Calculations with rSCAN in VASP 6.6.1 were carried out for 14 crystals of space group P3m1, and the resulting mean nearest-neighbour distance and density are tabulated below. The mean atomic mass is not a calculated result but follows from the formula.

<table>
<tr><th>crystal</th><th>mean nearest-neighbour distance (Å)</th><th>mean atomic mass (u)</th><th>density (g/cm³)</th></tr>
<tr><td>GaAlP2</td><td>2.362</td><td>40</td><td>3.2</td></tr>
<tr><td>AlInP2</td><td>2.412</td><td>51</td><td>3.7</td></tr>
<tr><td>SrGeCO</td><td>2.104</td><td>47</td><td>4.1</td></tr>
<tr><td>AlGaInAs3</td><td>2.486</td><td>73</td><td>4.9</td></tr>
<tr><td>Zn2TeS</td><td>2.415</td><td>73</td><td>5.0</td></tr>
<tr><td>Ga3SbAs2</td><td>2.486</td><td>80</td><td>5.4</td></tr>
<tr><td>In3SbAs2</td><td>2.674</td><td>103</td><td>5.5</td></tr>
<tr><td>YScInN3</td><td>2.319</td><td>48</td><td>6.3</td></tr>
<tr><td>Ga3InN4</td><td>1.963</td><td>48</td><td>6.4</td></tr>
<tr><td>CdHgTeSe</td><td>2.714</td><td>130</td><td>6.6</td></tr>
<tr><td>MgHgO2</td><td>2.022</td><td>64</td><td>7.4</td></tr>
<tr><td>Hg2TeS</td><td>2.642</td><td>140</td><td>7.5</td></tr>
<tr><td>La2InAu2Ge</td><td>2.871</td><td>143</td><td>9.4</td></tr>
<tr><td>La2Au2GePb</td><td>2.919</td><td>159</td><td>10.3</td></tr>
</table>

A tendency is seen for the mean nearest-neighbour distance to be larger in crystals whose mean atomic mass is higher. MgHgO2 does not follow this tendency. Compared with GaAlP2, it has the higher mean atomic mass (64 u against 40 u), but the smaller mean nearest-neighbour distance (2.022 Å against 2.362 Å). The mean nearest-neighbour distance ranges from 1.963 Å for Ga3InN4 to 2.919 Å for La2Au2GePb.